# Lattice parameter a and density of crystals of space group P3m1 that contain antimony, computed values

The lattice parameter a and density of the 7 crystals of space group P3m1 that contain antimony in the following table are calculated values, obtained with PW91 as implemented in SIESTA 5.4.2. The column of mean atomic masses is taken from the formulas and does not come from the calculations.

```
crystal     a (Å)  mean atomic mass (u)  density (g/cm³)
CdSiSbN      3.92                    69              5.3
Al6SbAs2P3   4.04                    44              3.1
Ga6SbAs2P3   4.05                    65              4.6
In6SbAs2P3   4.36                    88              4.9
AlInSbAs     4.40                    85              4.7
GaAlSb2      4.40                    85              4.7
Cu2AgSb      4.43                    89              8.4
```

Of all the crystals in the table, Cu2AgSb shows the largest lattice parameter a (4.43 Å) and CdSiSbN the smallest (3.92 Å). There is a general tendency for the lattice parameter a to be larger in crystals whose mean atomic mass is higher. The tendency does not hold for every pair. In6SbAs2P3 has the higher mean atomic mass (88 u against 85 u for AlInSbAs), yet its lattice parameter a of 4.36 Å is smaller than that of AlInSbAs, at 4.40 Å. Volumes from PW91 tend to come out slightly larger than measured ones, which makes the densities slightly too low.